### Calculated Fermi velocity and volume per atom of crystals of the CsCl type that contain platinum

For 6 crystals of the CsCl type that contain platinum, the table gives the Fermi velocity and volume per atom. These are calculated values, obtained with WC in GPAW 26.7.0. Unlike the other columns, the mean atomic mass comes from the formula alone and needs no calculation.

| crystal | mean Fermi velocity (×10⁵ m/s) | volume per atom (Å³) | mean atomic mass (u) |
|---|---|---|---|
| CoPt | 2.39 | 13.245 | 127.0 |
| TaPt | 4.48 | 16.679 | 188.0 |
| TiPt | 4.02 | 15.576 | 121.5 |
| NbPt | 4.49 | 16.645 | 144.0 |
| FePt | 3.23 | 13.845 | 125.5 |
| VPt | 3.01 | 14.755 | 123.0 |

The largest volume per atom in the table belongs to TaPt, at 16.679 Å³. At the other end, CoPt has the smallest volume per atom, at 13.245 Å³. By and large, the volume per atom and the Fermi velocity rise together here: where the volume per atom is larger, the Fermi velocity is usually higher too. TaPt runs against this trend. Its volume per atom is larger than that of NbPt (16.679 Å³ against 16.645 Å³), yet its Fermi velocity is lower (4.48 ×10⁵ m/s against 4.49 ×10⁵ m/s). Consider VPt 14.755 Å³, NbPt 16.645 Å³, TaPt 16.679 Å³. Only one element differs between neighbours, moving down a group, and the volume per atom grows at each step.